Crystals of space group P2 that contain sulfur with their calculated lattice parameter a, formation energy and band gap

Listed are 13 crystals of space group P2 that contain sulfur and their lattice parameter a, formation energy and band gap. The calculations used PBE and were carried out in VASP. No calculation lies behind the mean atomic mass. It follows directly from the formula.

\begin{tabular}{lrrrr}
\hline
crystal & a (Å) & formation energy (eV/atom) & mean atomic mass (u) & band gap (eV) \\
\hline
AlCuMo2S8 & 5.269 & -0.376 & 45 & 0.00 \\
ZrHfTi2S8 & 5.628 & -1.297 & 52 & 0.56 \\
AlGaCdS4 & 5.637 & -0.828 & 48 & 2.40 \\
SiGeTeS3 & 6.188 & -0.344 & 54 & 1.74 \\
WSiGeS6 & 6.249 & -0.202 & 53 & 0.36 \\
HfTi2VS8 & 6.329 & -1.062 & 48 & 0.00 \\
ZrHfGe2S8 & 6.333 & -0.740 & 56 & 1.19 \\
HfSiGeS6 & 6.534 & -0.536 & 52 & 1.46 \\
ZrSiGeS6 & 6.536 & -0.541 & 43 & 1.41 \\
SiGePbS6 & 6.651 & -0.116 & 56 & 0.24 \\
TiSiS4 & 6.742 & -0.683 & 34 & 0.99 \\
SiSnS4 & 7.082 & -0.386 & 46 & 1.55 \\
CdHgTeS & 7.792 & -0.248 & 118 & 0.43 \\
\hline
\end{tabular}

The band gap and the formation energy show no clear relation in this table.

As a rule, PBE underestimates band gaps compared with measurement.